The table lists the maximum gap near the Fermi level and outward shift of the neighbours of 16 point defects in crystals that contain antimony, calculated with PBE+D3(BJ) in VASP 6.6.1.

| crystal | crystal structure | defect | max. gap near the Fermi level (eV) | mean outward shift of neighbours (Å) |
|---|---|---|---|---|
| Sb4S4I3Br | Pm | S vacancy (site 3 of 4), cell of 23 atoms | 1.424 | -0.147 |
| Sb4Se3SI4 | Pm | Se vacancy (site 2 of 3), cell of 23 atoms | 1.244 | -0.196 |
| SbSeI | Pnma | I-on-Se antisite, cell of 24 atoms | 1.185 | 0.194 |
| SbSBr | Pnma | Br vacancy, cell of 23 atoms | 0.969 | -0.130 |
| Al3SbAs2 | P3m1 | Al vacancy (next to 4 As), cell of 23 atoms | 0.824 | -0.209 |
| Sb2SeSI2 | Pmn2_1 | Sb-on-S antisite, cell of 24 atoms | 0.735 | 0.085 |
| Bi2Sb2Te3S3 | Cm | Bi vacancy (next to 4 S and 1 Te), cell of 29 atoms | 0.567 | 0.177 |
| Sb2S3 | R-3m | Sb vacancy, −0.5% biaxial strain in the (0001) plane, cell of 34 atoms | 0.515 | 0.049 |
| Sb2Te2Se | P1 | Te vacancy (site 2 of 4), cell of 29 atoms | 0.331 | -0.198 |
| Bi5SbTe9 | Cm | Te vacancy (site 2 of 6), cell of 29 atoms | 0.317 | -0.149 |
| Sb4Te5S | P1 | S-on-Te antisite (site 4 of 5), cell of 30 atoms | 0.315 | -0.093 |
| BiSb3Te6 | Pm | Sb vacancy (site 3 of 3), cell of 29 atoms | 0.307 | -0.073 |
| Sb6Te8S | C2/m | Sb vacancy (next to 6 Te), cell of 29 atoms | 0.272 | -0.123 |
| Sb2As2Te3Se3 | R3m | Te vacancy (site 2 of 3), cell of 29 atoms | 0.265 | -0.208 |
| BiSbTe3 | R3m | Te vacancy (next to 3 Sb), cell of 34 atoms | 0.244 | -0.121 |
| Sb4Te5Se | P1 | Sb vacancy (site 1 of 4), cell of 29 atoms | 0.236 | -0.047 |

Ordering the crystals by outward shift of the neighbours does not produce a recognizable trend in the maximum gap near the Fermi level. The outward shift of the neighbours spans from -0.209 Å for the Al vacancy in Al3SbAs2 to 0.194 Å for the I-on-Se antisite in SbSeI.